Listed below are 10 films with (11-20) faces. For each, the ionisation energy, minimum direct gap and electron affinity were obtained by calculation with revTPSS in VASP 6.6.1. Before these calculations, the structures were relaxed with r2SCAN.

| crystal | crystal structure | film | ionisation energy (eV) | minimum direct gap (eV) | electron affinity (eV) |
|---|---|---|---|---|---|
| MgSe(11-20) | wurtzite | 6.3 Å | 6.1 | 3.13 | 2.96 |
| SnPb2Se3(11-20) | P-3m1 | 4.3 Å | 4.6 | 1.55 | 3.22 |
| MgHgTe2(11-20) | R3m | 4.6 Å | 5.5 | 2.12 | 3.41 |
| LiBC(11-20) | P6_3/mmc | 4.1 Å | 3.8 | 0.67 | 3.49 |
| AgHF2(11-20) | R-3m | 5.5 Å | 5.7 | 2.17 | 3.55 |
| AlGa2In2Sb5(11-20) | R3m | 4.5 Å | 4.9 | 1.39 | 3.73 |
| CdSe(11-20) | wurtzite | 8.6 Å | 5.9 | 1.75 | 4.14 |
| AlInSbP(11-20) | R3m | 10.7 Å | 5.0 | 0.97 | 4.21 |
| Al3In2P5(11-20) | R3m | 6.0 Å | 5.5 | 0.70 | 4.86 |
| Al4SbAsP2(11-20) | R3m | 6.1 Å | 5.2 | 0.16 | 5.03 |

A higher ionisation energy goes, as a rule, with a larger minimum direct gap. Of Al3In2P5(11-20) and SnPb2Se3(11-20), it is Al3In2P5(11-20) that has the higher ionisation energy (5.5 eV, against 4.6 eV for SnPb2Se3(11-20)). Its minimum direct gap, however, is smaller: 0.70 eV against 1.55 eV. Another case of this kind concerns Al4SbAsP2(11-20) and AlGa2In2Sb5(11-20). Although the ionisation energy of Al4SbAsP2(11-20) (5.2 eV) is higher than that of AlGa2In2Sb5(11-20) (4.9 eV), the minimum direct gap of Al4SbAsP2(11-20), 0.16 eV, is smaller than the 1.39 eV found for AlGa2In2Sb5(11-20). Of all crystals listed, MgSe(11-20) has the highest ionisation energy (6.1 eV) and LiBC(11-20) the lowest (3.8 eV).